### The mean nearest-neighbour distance and density of states near the Fermi level of crystals that contain tantalum

Calculated mean nearest-neighbour distance and density of states near the Fermi level are given for 14 crystals that contain tantalum. The calculations were done with optB88-vdW in VASP. Unlike the other columns, the mean atomic mass is taken from the formula. No calculation is needed for it.

| crystal | structure | mean nearest-neighbour distance (Å) | DOS within 0.2 eV of the Fermi level (states/eV per atom) | mean atomic mass (u) |
|---|---|---|---|---|
| LuYZrTa | Pmm2 | 3.097 | 1.0 | 134 |
| TaN | zinc blende | 2.062 | 0.6 | 97 |
| Ta3Rh | Cu3Au type | 2.899 | 1.2 | 161 |
| TaInSe4 | P-6m2 | 2.703 | 0.8 | 102 |
| ZrTa2C3 | P-3m1 | 2.260 | 0.3 | 82 |
| TaIr3 | P6_3/mmc | 2.760 | 0.4 | 189 |
| Hf3TaN4 | P4/mmm | 2.234 | 0.3 | 97 |
| TaMoN2 | P3m1 | 1.973 | 0.6 | 76 |
| TaRu3 | P6_3/mmc | 2.718 | 1.3 | 121 |
| TaNi3 | P6_3/mmc | 2.527 | 0.5 | 89 |
| TaAlNi2 | Heusler | 2.588 | 0.6 | 81 |
| Ta3Rh | Pm-3n | 2.656 | 0.5 | 161 |
| TaW2Mo | Pmmm | 2.770 | 0.4 | 161 |
| Hf2Ta3C5 | R-3m | 2.262 | 0.3 | 96 |

On the whole, the mean nearest-neighbour distance is larger in crystals whose mean atomic mass is higher. The trend is not without exceptions. Against this tendency, the mean nearest-neighbour distance of TaN (2.062 Å) is smaller than that of TaAlNi2 (2.588 Å), although TaN has a higher mean atomic mass (97 u against 81 u). A further exception is given by TaIr3 and LuYZrTa. The mean atomic mass of TaIr3 is higher, 189 u compared with 134 u. Its mean nearest-neighbour distance, however, is smaller: 2.760 Å for TaIr3, 3.097 Å for LuYZrTa. At the top of the range in mean nearest-neighbour distance stands LuYZrTa, with 3.097 Å. At the bottom stands TaMoN2, with 1.973 Å.